Mean nearest-neighbour distance, formation energy and density of crystals of space group Cm

This table holds mean nearest-neighbour distance, formation energy and density of 15 crystals of space group Cm. Each value is a PBEsol result from GPAW.

```
crystal	mean nearest-neighbour distance (Å)	formation energy (eV/atom)	density (g/cm³)
GeSn3Pb3	2.7864	0.172	7.060
Ge7Sn5	2.5718	0.090	5.539
Si5Ge3Sn2	2.4241	0.064	4.242
GaInSbAs	2.5683	-0.147	5.583
CuAgSnSe3	2.4482	-0.226	5.883
Zn2BeHg3Te6	2.6138	-0.232	6.950
WMo2C3	2.1795	-0.232	11.186
Ga3InAs4	2.4820	-0.260	5.340
In3SbTe3Se3	2.7469	-0.309	6.353
Al3NiCu3	2.4844	-0.310	6.302
Ge3Sn2Se2S3	2.5317	-0.330	5.242
Cs4Si2As3P	2.8143	-0.494	4.099
Ca2Ge2Te3Se3	2.7369	-0.652	5.068
Zr4TeSe2S5	2.5932	-1.437	4.684
Sc2TaNbO8	1.9287	-3.194	5.018
```

Sorting by density does not bring out any clear order in mean nearest-neighbour distance. Nearly equal density (5.068 g/cm³ for Ca2Ge2Te3Se3, 5.018 g/cm³ for Sc2TaNbO8) comes here with clearly different mean nearest-neighbour distance, 2.7369 Å against 1.9287 Å.